## Crystals of two elements: volume per atom and density

We calculated the volume per atom and density of 9 crystals of two elements with PBEsol, using SIESTA, and collected the results in the table below. We list the mean atomic mass for reference. It is taken from the formula rather than computed.

```
crystal	volume per atom (Å³)	mean atomic mass (u)	density (g/cm³)
AlFe (CsCl type)	11.5	41.4	5.97
CdO2 (CdI2 type)	11.6	48.1	6.88
BP (zinc blende)	12.3	20.9	2.82
MoSi2 (P6_222)	13.3	50.7	6.33
SnO2 (R-3m)	14.5	50.2	5.75
PtS2 (CdI2 type)	16.8	86.4	8.55
PtSe2 (CdI2 type)	20.3	117.7	9.62
PtTe2 (CdI2 type)	24.8	150.1	10.06
MgTe (NiAs type)	26.4	76.0	4.78
```

For the density, the range runs from 2.82 g/cm³ for BP up to 10.06 g/cm³ for PtTe2. There is a tendency for a higher density to come with a higher mean atomic mass, with some exceptions. The trend does not hold for CdO2 and MgTe. The density is 6.88 g/cm³ for CdO2 and 4.78 g/cm³ for MgTe, while the mean atomic mass is 48.1 u for CdO2, which is lower than the 76.0 u of MgTe. MgTe is the less dense of the two even though its atoms are heavier. The reason is that they take up more room, with a volume per atom of 26.4 Å³ against 11.6 Å³ for CdO2. The series PtS2 8.55 g/cm³, PtSe2 9.62 g/cm³, PtTe2 10.06 g/cm³ differs in one element only, taken further down the same group each time. The density goes up at each step.